### Work function and density of states near the Fermi level of films that contain ruthenium

Here you find 10 films that contain ruthenium, each with its work function and density of states near the Fermi level. These numbers come from PBEsol calculations run in Quantum ESPRESSO 7.5. The structures used here come from an earlier relaxation with PBE.

| crystal | crystal structure | film | work function (eV) | DOS within 0.2 eV of the Fermi level (states/eV per atom) |
|---|---|---|---|---|
| TiRu(110) | CsCl type | 13.1 Å | 4.519 | 0.6 |
| TaAlRu2(110) | – | 8 Å, Ta at the surface | 5.051 | 0.8 |
| LaRu2P2(101) | I4/mmm | 11.4 Å | 4.678 | 0.7 |
| Mg3Ru2(001) | P4_132 | 7.0 Å | 3.881 | 0.5 |
| NbRu3(111) | Cu3Au type | 9.0 Å | 4.774 | 1.1 |
| Ir2Ru(0001) | CdI2 type | 6.7 Å | 5.321 | 1.3 |
| AlRu(110) | – | 8 Å, Al at the surface | 4.776 | 0.9 |
| Fe3Ni5Ru2(101) | – | 10 Å, Ru at the surface | 5.326 | 1.1 |
| NiRu(110) | P4/mmm | 16.5 Å | 5.001 | 1.5 |
| NiPtRu2(110) | P4mm | 5.7 Å | 5.139 | 1.3 |

Looking at the work function column, the values range from 3.881 eV for Mg3Ru2(001) up to 5.326 eV for Fe3Ni5Ru2(101). On the whole, a larger work function tends to come with a higher density of states near the Fermi level. Fe3Ni5Ru2(101) and NiRu(110) go against this tendency. With a work function of 5.326 eV, Fe3Ni5Ru2(101) is above NiRu(110) (5.001 eV), while the density of states near the Fermi level of Fe3Ni5Ru2(101), 1.1 states/eV per atom, is lower than that of NiRu(110), 1.5 states/eV per atom. The mean work function is 5.155 eV for the 3 crystals that contain nickel and 4.714 eV for all others. A similar work function does not guarantee a similar density of states near the Fermi level. TaAlRu2(110) and NiRu(110) have 5.051 eV and 5.001 eV, but 0.8 states/eV per atom and 1.5 states/eV per atom.